### The band gap and surface energy of films that contain oxygen

Here I collect 12 films that contain oxygen and give their band gap and surface energy, each calculated with r2SCAN using the unnamed plane-wave code.

```
crystal        crystal structure    film  band gap (eV)  surface energy (J/m²)
PaSO(110)           half-Heusler  10.5 Å          0.000                   −0.8
ZnCdO2(110)               P4/mmm   6.8 Å          0.323                    0.6
Y2BiO2(100)               I4/mmm   9.7 Å          0.000                    1.0
InCuO2(11-20)               R-3m   9.9 Å          0.482                    1.1
NbVO4(110)                I4_1md   7.0 Å          0.473                    1.1
AuO(110)                  P2_1/c   7.8 Å          0.000                    1.2
Ga2CO(11-20)                 R3m   9.9 Å          0.205                    1.2
Y2Si2O7(110)                C2/m   5.4 Å          4.298                    1.2
MgVO3(110)                  Cmcm  14.0 Å          1.361                    1.3
MgGeO3(10-11)                R-3   4.1 Å          3.511                    1.3
SrHfO3(001)                 Pnma  11.5 Å          4.264                    1.4
Al2O3(11-20)                 R3m   7.5 Å          3.998                    1.7
```

Crystals with a larger band gap mostly have a higher surface energy as well. ZnCdO2(110) and AuO(110) go against this: with 0.323 eV against 0.000 eV, ZnCdO2(110) has the larger band gap, while its surface energy (0.6 J/m²) is lower than that of AuO(110) (1.2 J/m²). Of all the crystals here, Al2O3(11-20) has the highest surface energy (1.7 J/m²), while PaSO(110) has the lowest (−0.8 J/m²).